## Computed volume per atom, transverse speed of sound, Young's modulus and longitudinal speed of sound of selected crystals of four elements

Table contents: volume per atom, transverse speed of sound, Young's modulus and longitudinal speed of sound of 14 crystals of four elements, from PET-MAD-S 1.6 calculations performed with UPET 0.3.1.

```
crystal      structure  volume per atom (Å³)  transverse speed of sound (km/s)  Young's modulus (GPa)  longitudinal speed of sound (km/s)
GaInAsN             Cm                  19.0                             2.580                    104                               4.858
YRe2GeC           Cmcm                  15.9                             2.445                    183                               4.966
Al4GaAs2P3        Imm2                  21.4                             3.689                    111                               6.380
NaAgAu2F8         I422                  14.3                             1.595                     44                               3.173
Ga5AsPN3            Cm                  14.8                             3.501                    173                               6.179
LiAlCd2Se4       I-42m                  25.9                             1.988                     48                               3.817
TaNb3As2P2          Cm                  16.7                             3.404                    242                               5.930
MgCd3Se2S2        P3m1                  26.4                             1.910                     46                               4.069
ZnSnSbAs           P-4                  28.2                             2.230                     71                               3.964
NbMoCN            Pmm2                  10.8                             4.596                    431                               7.766
Cs2TiAg2Te4   P4_2/mcm                  35.8                             1.391                     27                               2.530
Sr4Al3InSn4       P3m1                  29.6                             2.325                     64                               3.937
Cu2GeSe2S         Imm2                  20.5                             2.272                     72                               4.467
ZrAg2WO6           R-3                  12.3                             3.011                    188                               5.775
```

NbMoCN has the highest transverse speed of sound in the table (4.596 km/s), and Cs2TiAg2Te4 has the lowest transverse speed of sound (1.391 km/s). In most cases the longitudinal speed of sound is higher where the transverse speed of sound is higher.

Sr4Al3InSn4 deviates from this trend: its transverse speed of sound (2.325 km/s) exceeds that of MgCd3Se2S2 (1.910 km/s), yet its longitudinal speed of sound (3.937 km/s) is lower than that of MgCd3Se2S2 (4.069 km/s). The transverse speed of sound averages 3.559 km/s over the 3 entries that contain nitrogen and 2.387 km/s over all other entries.